The following table contains calculated values of the elastic constant C33 and lattice parameter a for 6 crystals of space group P4_2/mnm that contain oxygen. The calculations were performed in GPAW 26.7.0 with PBEsol.

<table>
<tr><th>crystal</th><th>C33 (GPa)</th><th>a (Å)</th></tr>
<tr><td>ZrO2</td><td>462.7</td><td>4.8418</td></tr>
<tr><td>ZnO</td><td>232.3</td><td>5.5186</td></tr>
<tr><td>TiO2</td><td>497.9</td><td>4.5983</td></tr>
<tr><td>GeO2</td><td>554.5</td><td>4.4351</td></tr>
<tr><td>CdO</td><td>160.0</td><td>6.0840</td></tr>
<tr><td>SnO2</td><td>409.7</td><td>4.7617</td></tr>
</table>

The lattice parameter a ranges from 4.4351 Å for GeO2 to 6.0840 Å for CdO. A tendency is apparent: where the elastic constant C33 is higher, the lattice parameter a is usually smaller. This does not hold for ZrO2 and SnO2. The elastic constant C33 is 462.7 GPa for ZrO2 and 409.7 GPa for SnO2, whereas the lattice parameter a is 4.8418 Å for ZrO2 and 4.7617 Å for SnO2, so that the lattice parameter a of ZrO2 is larger.